### Density and volume per atom of selected crystals that contain copper

Using VASP 6.6.1 at the LDA level, the density and volume per atom were obtained for 16 crystals that contain copper. They are listed below. The mean atomic mass is fixed by the formula and is not an output of the calculations.

| crystal | structure | density (g/cm³) | volume per atom (Å³) | mean atomic mass (u) |
|---|---|---|---|---|
| LaCuSn3 | I4mm | 7.8 | 23.7 | 111.72 |
| Cu2HgSiSe4 | Pmn2_1 | 6.5 | 21.5 | 83.96 |
| CuI | NiAs type | 7.4 | 21.5 | 95.22 |
| SrCuSi | P6_3/mmc | 4.7 | 21.3 | 59.75 |
| Cu3SbS4 | I-42m | 5.0 | 18.4 | 55.08 |
| CuCl | zinc blende | 4.6 | 17.8 | 49.50 |
| NbCu | rock salt | 8.2 | 15.8 | 78.23 |
| Al3Cu | P4/mmm | 4.2 | 14.3 | 36.12 |
| Al2Cu | I4/mcm | 4.6 | 14.1 | 39.17 |
| CuPd | CsCl type | 11.2 | 12.6 | 84.98 |
| Cu3Au | Cu3Au type | 13.0 | 12.4 | 96.90 |
| Cu2O | Pn-3m | 6.5 | 12.2 | 47.70 |
| Cu3Pd | Cu3Au type | 10.4 | 11.8 | 74.26 |
| CuO | P4/nmm | 6.0 | 11.1 | 39.77 |
| CuF2 | P2_1/c | 5.3 | 10.5 | 33.85 |
| CuF | CsCl type | 7.1 | 9.6 | 41.27 |

The density ranges from 4.2 g/cm³ for Al3Cu to 13.0 g/cm³ for Cu3Au. On the whole, the mean atomic mass is higher where the density is higher.

Compare CuF with SrCuSi: the density is 7.1 g/cm³ and 4.7 g/cm³ respectively, so CuF has the higher density, yet its mean atomic mass is lower (41.27 u against 59.75 u). Why is SrCuSi less dense than CuF when its atoms are heavier? They take up more room, 21.3 Å³ per atom compared with 9.6 Å³.